Results for crystals of four elements: Young's modulus, elastic constant C13, density and mean nearest-neighbour distance

The table below lists the Young's modulus, elastic constant C13, density and mean nearest-neighbour distance of 18 crystals of four elements, all calculated with PET-MAD-S 1.6 in UPET 0.3.1.

<table>
<tr><th>crystal</th><th>structure</th><th>Young's modulus (GPa)</th><th>C13 (GPa)</th><th>density (g/cm³)</th><th>mean nearest-neighbour distance (Å)</th></tr>
<tr><td>Ta2W3CN4</td><td>I4/mmm</td><td>282</td><td>204.4</td><td>15.215</td><td>2.1469</td></tr>
<tr><td>Hf2WMoN4</td><td>P-6m2</td><td>403</td><td>109.6</td><td>13.554</td><td>2.1818</td></tr>
<tr><td>Hg3PtTeSe3</td><td>P4/mmm</td><td>56</td><td>44.8</td><td>10.333</td><td>2.8360</td></tr>
<tr><td>AlWCN</td><td>P3m1</td><td>240</td><td>124.9</td><td>8.386</td><td>1.9541</td></tr>
<tr><td>Nb3Mo3C2N4</td><td>P-3m1</td><td>402</td><td>208.2</td><td>8.355</td><td>2.2039</td></tr>
<tr><td>Ba2ZrHfO6</td><td>P4/mmm</td><td>254</td><td>74.5</td><td>7.234</td><td>2.2638</td></tr>
<tr><td>Ti4InSnC2</td><td>P-6m2</td><td>216</td><td>60.4</td><td>6.219</td><td>2.3460</td></tr>
<tr><td>InBAsN</td><td>R3m</td><td>149</td><td>54.0</td><td>6.003</td><td>1.8332</td></tr>
<tr><td>Cd2HgSeS2</td><td>P3m1</td><td>41</td><td>39.3</td><td>5.879</td><td>2.5792</td></tr>
<tr><td>ZnCd3Te3Se</td><td>R3m</td><td>38</td><td>27.4</td><td>5.633</td><td>2.6909</td></tr>
<tr><td>GaIn3Sb2As2</td><td>P3m1</td><td>66</td><td>26.8</td><td>5.566</td><td>2.6218</td></tr>
<tr><td>Ga2InB3N6</td><td>P3m1</td><td>176</td><td>107.2</td><td>5.563</td><td>1.6950</td></tr>
<tr><td>CdAg2SiSe4</td><td>I-4</td><td>34</td><td>45.0</td><td>5.418</td><td>2.4306</td></tr>
<tr><td>Sc3AlInN5</td><td>R3m</td><td>337</td><td>92.4</td><td>5.265</td><td>2.2006</td></tr>
<tr><td>AlGa2InSb4</td><td>R3m</td><td>64</td><td>25.0</td><td>5.216</td><td>2.6805</td></tr>
<tr><td>Mg2Cd2HgSe5</td><td>R3m</td><td>42</td><td>32.9</td><td>5.146</td><td>2.6161</td></tr>
<tr><td>Al2In3Sb4P</td><td>R3m</td><td>60</td><td>30.0</td><td>4.950</td><td>2.6707</td></tr>
<tr><td>Zn2SnPCl3</td><td>P4/mmm</td><td>73</td><td>23.7</td><td>4.185</td><td>2.6336</td></tr>
</table>

At the top end of the Young's modulus values sits Hf2WMoN4 with 403 GPa. At the bottom end is CdAg2SiSe4 with 34 GPa. Broadly, where the Young's modulus is higher, the elastic constant C13 is higher too. Zn2SnPCl3 and CdAg2SiSe4 run against this pattern. Zn2SnPCl3 has the higher Young's modulus (73 GPa vs. 34 GPa), and still its elastic constant C13, 23.7 GPa, is lower than the 45.0 GPa found for CdAg2SiSe4.